The table below holds the density of states near the Fermi level and work function for 12 films with (11-20) faces. All values are computed with LDA in SIESTA 5.4.2. The geometries were relaxed with PBE in a separate step before I ran these calculations.

```
crystal            crystal structure                    film  DOS within 0.2 eV of the Fermi level (states/eV per atom)  work function (eV)
TiWC(11-20)                     P3m1                   6.0 Å                                                      0.889               3.482
ZrMoN2(11-20)                  P-6m2                   6.0 Å                                                      0.887               3.490
AlCu(11-20)                     R-3m                   5.6 Å                                                      0.377               4.100
Co2Pd(11-20)               CdI2 type                   6.6 Å                                                      1.144               4.560
TaSiC2(11-20)                    R3m                   4.8 Å                                                      0.317               4.621
MoP(11-20)                   WC type                   9.7 Å                                                      0.909               4.623
CoNiSi3Ge(11-20)                   –  8 Å, Co at the surface                                                      0.448               4.973
Pd2Ir2SiGe(11-20)               P3m1                   8.2 Å                                                      0.663               5.024
Si2GeC(11-20)                   P3m1                   5.2 Å                                                      0.487               5.070
PdPt(11-20)                     R-3m                   7.0 Å                                                      1.948               5.106
CoPdSeO(11-20)                   R3m                   7.9 Å                                                      0.836               5.136
PtTeSe(11-20)                   P3m1                   9.8 Å                                                      0.414               5.226
```

- I could not find a clear link between the work function and the density of states near the Fermi level in these data.
- The 4 crystals that contain palladium have a mean density of states near the Fermi level of 1.148 states/eV per atom, the others one of 0.591 states/eV per atom.
- I find the highest density of states near the Fermi level for PdPt(11-20) (1.948 states/eV per atom) and the lowest density of states near the Fermi level for TaSiC2(11-20) (0.317 states/eV per atom).
- Although Si2GeC(11-20) (5.070 eV) and PdPt(11-20) (5.106 eV) are close in work function, their density of states near the Fermi level differs clearly, with 0.487 states/eV per atom for Si2GeC(11-20) against 1.948 states/eV per atom for PdPt(11-20).